Here are 15 sheets that contain selenium, each with its mean nearest-neighbour distance and energy above the bulk as calculated using CHGNet 0.3.0+D3(BJ) in the chgnet package.

```
crystal              form  mean nearest-neighbour distance (Å)  energy above the bulk (J/m²)
Sb4Te3Se3    single layer                               2.8957                          0.38
MnBi2Te2Se2      2 layers                               2.8716                          0.35
SnSe2        single layer                               2.7332                          0.39
InSe             3 layers                               2.6683                          0.38
HfSe2            3 layers                               2.6608                          0.46
SnSeS        single layer                               2.6265                          0.39
MgIn2Se4         2 layers                               2.5930                          0.36
WSe2             4 layers                               2.5402                          0.54
WMoSe4       single layer                               2.5345                          0.52
MoSe2        single layer                               2.5339                          0.53
GeSeS            3 layers                               2.4689                          0.42
MoSeS            4 layers                               2.4506                          0.54
W2SeS3       single layer                               2.4294                          0.51
Al2SeS           2 layers                               2.3784                          0.60
SiSeS            4 layers                               2.3530                          0.41
```

- Sb4Te3Se3 has the largest mean nearest-neighbour distance in the table, 2.8957 Å, and SiSeS the smallest mean nearest-neighbour distance, 2.3530 Å.
- As a loose trend, the energy above the bulk is lower in those crystals whose mean nearest-neighbour distance is larger.
- One pair that breaks the pattern is WSe2 and SiSeS. Although WSe2 has a larger mean nearest-neighbour distance (2.5402 Å, compared with 2.3530 Å for SiSeS), its energy above the bulk is higher (0.54 J/m², compared with 0.41 J/m²).
- The same thing happens with SnSe2 and MgIn2Se4, whose mean nearest-neighbour distances are 2.7332 Å and 2.5930 Å respectively. Despite the larger mean nearest-neighbour distance, SnSe2 ends up with an energy above the bulk of 0.39 J/m², which is higher than the 0.36 J/m² of MgIn2Se4.
- GeSeS and MoSeS have almost the same mean nearest-neighbour distance, 2.4689 Å and 2.4506 Å, yet their energy above the bulk differs clearly: 0.42 J/m² against 0.54 J/m².